Crystals of space group R3m compared by band gap, effective electron mass and effective hole mass

For 10 crystals of space group R3m we tabulate the band gap, effective electron mass and effective hole mass. These are computed results, obtained with GLLB-SC using GPAW 26.7.0. We take the structures as relaxed with r2SCAN, a separate method from the one behind the tabulated values. The column of mean atomic masses needs no calculation, since it comes straight from the formula.

<table>
<tr><th>crystal</th><th>band gap (eV)</th><th>electron mass (mₑ)</th><th>hole mass (mₑ)</th><th>mean atomic mass (u)</th></tr>
<tr><td>Cd5Se4S</td><td>1.4</td><td>0.11</td><td>0.279</td><td>91</td></tr>
<tr><td>GaAlSb2</td><td>0.6</td><td>0.05</td><td>0.107</td><td>85</td></tr>
<tr><td>BaAsH</td><td>1.8</td><td>0.45</td><td>0.356</td><td>71</td></tr>
<tr><td>GaAlAs2</td><td>1.6</td><td>0.08</td><td>0.181</td><td>62</td></tr>
<tr><td>BaPH</td><td>2.1</td><td>0.48</td><td>0.431</td><td>56</td></tr>
<tr><td>SrAsH</td><td>1.9</td><td>0.41</td><td>0.339</td><td>55</td></tr>
<tr><td>B2SbP</td><td>0.6</td><td>0.32</td><td>0.257</td><td>44</td></tr>
<tr><td>GaAlP2</td><td>2.6</td><td>0.33</td><td>0.299</td><td>40</td></tr>
<tr><td>KBrO3</td><td>5.8</td><td>0.74</td><td>1.210</td><td>33</td></tr>
<tr><td>NaCNO</td><td>8.2</td><td>0.67</td><td>2.275</td><td>16</td></tr>
</table>

The effective electron mass and the effective hole mass tend to rise together: a larger effective electron mass mostly goes with a larger effective hole mass. Compare B2SbP with Cd5Se4S. The effective electron mass is 0.32 mₑ for B2SbP and 0.11 mₑ for Cd5Se4S, so B2SbP has the larger effective electron mass, but its effective hole mass is smaller: 0.257 mₑ against 0.279 mₑ. Down the group, the effective electron mass falls steadily: GaAlP2 0.33 mₑ, GaAlAs2 0.08 mₑ, GaAlSb2 0.05 mₑ.